## Calculated density and volume per atom of crystals of space group P3_121

Calculated with PBE in VASP, the density and volume per atom of 11 crystals of space group P3_121 are set out below. The column of mean atomic mass follows directly from each formula rather than from the calculations.

```
crystal   density (g/cm³)  mean atomic mass (u)  volume per atom (Å³)
Os                  22.04                 190.2                  14.3
Re                  20.41                 186.2                  15.2
Ta                  16.43                 180.9                  18.3
PtSiGe3              7.80                  88.2                  18.8
IrSi2Ge2             7.70                  78.7                  17.0
Cd                   6.97                 112.4                  26.8
Sn                   6.70                 118.7                  29.4
Zn2S                 3.35                  54.3                  26.9
CsC2                 2.60                  52.3                  33.4
Mg2Cl                1.90                  28.0                  24.5
Li                   0.62                   6.9                  18.7
```

At 33.4 Å³, the volume per atom of CsC2 is the largest in the table. The volume per atom of Os, at 14.3 Å³, is the smallest. Crystals with a larger volume per atom tend to have a lower density. Compare Sn with Li: the volume per atom is 29.4 Å³ for Sn and 18.7 Å³ for Li, so larger for Sn, whereas the density of Sn, 6.70 g/cm³, is higher than that of Li, 0.62 g/cm³. The atoms of Sn take up more room than those of Li, yet Sn is denser. The explanation is the mean atomic mass, 118.7 u for Sn against 6.9 u for Li, since density is that mass divided by the volume per atom. Another exception is found for Zn2S and Mg2Cl. Of the two, Zn2S has the larger volume per atom, at 26.9 Å³ against 24.5 Å³, but its density (3.35 g/cm³) is higher than that of Mg2Cl (1.90 g/cm³). Zn2S is denser than Mg2Cl even though each of its atoms occupies more volume. Its atoms are heavier on average (54.3 u compared with 28.0 u), and as density is the mean atomic mass over the volume per atom, this is what decides it.